### Volume per atom and entropy at 298 K computed for crystals of space group P6_3/mmc

For this table I ran VASP with PBEsol on 6 crystals of space group P6_3/mmc and took their volume per atom and entropy at 298 K from the output.

| crystal | volume per atom (Å³) | entropy at 298 K (J/(K·mol of atoms)) |
|---|---|---|
| TiBeSi | 12.38 | 17 |
| KO | 17.67 | 32 |
| Ag | 16.66 | 42 |
| KZnSb | 30.53 | 44 |
| Li3As | 15.69 | 24 |
| BaLiAs | 26.35 | 37 |

The spread in volume per atom is set by KZnSb, at 30.53 Å³, and TiBeSi, at 12.38 Å³. As far as I can see, volume per atom and entropy at 298 K tend to rise together here. I'd point out KO and Ag as a counterexample. KO has a volume per atom of 17.67 Å³ and Ag one of 16.66 Å³, while their entropies at 298 K are 32 J/(K·mol of atoms) and 42 J/(K·mol of atoms), so the entropy at 298 K of KO is lower.